# Crystals of space group I4mm that contain nitrogen compared by formation energy, mean nearest-neighbour distance and density

This table gives formation energy, mean nearest-neighbour distance and density for 14 crystals of space group I4mm that contain nitrogen. None of these values are measured. They come from PET-OMat-S calculations carried out in UPET.

| crystal | formation energy (eV/atom) | mean nearest-neighbour distance (Å) | density (g/cm³) |
|---|---|---|---|
| Zr3Hf2CN4 | -1.659 | 2.267 | 9.6 |
| Hf2Ti2CrN5 | -1.509 | 2.115 | 9.1 |
| Zr3Hf4C3N4 | -1.497 | 2.287 | 10.5 |
| Hf2Ti2MoN5 | -1.471 | 2.154 | 9.6 |
| YScAlN3 | -1.445 | 2.068 | 4.7 |
| Sc3AlInN5 | -1.284 | 2.144 | 5.1 |
| HfTi2C2N | -1.194 | 2.131 | 7.9 |
| TiTaNb5N7 | -1.089 | 2.176 | 8.7 |
| Ti2NbC2N | -1.055 | 2.127 | 6.0 |
| Sc2AlGa2N5 | -0.998 | 2.067 | 5.2 |
| ScAlInN3 | -0.834 | 2.086 | 5.7 |
| Ti2CrC2N | -0.811 | 2.091 | 5.4 |
| Hf4Mo3C3N4 | -0.810 | 2.178 | 11.4 |
| YAlInN3 | -0.719 | 2.095 | 6.1 |

The density ranges from 4.7 g/cm³ for YScAlN3 to 11.4 g/cm³ for Hf4Mo3C3N4. The mean nearest-neighbour distance and the density tend to go together in this table: a larger mean nearest-neighbour distance usually comes with a higher density. Compare Sc3AlInN5 with YAlInN3. Although Sc3AlInN5 has the larger mean nearest-neighbour distance (2.144 Å versus 2.095 Å), its density of 5.1 g/cm³ is lower than the 6.1 g/cm³ of YAlInN3. Although the mean nearest-neighbour distance of TiTaNb5N7 (2.176 Å) is close to that of Hf4Mo3C3N4 (2.178 Å), their densities differ clearly, at 8.7 g/cm³ and 11.4 g/cm³.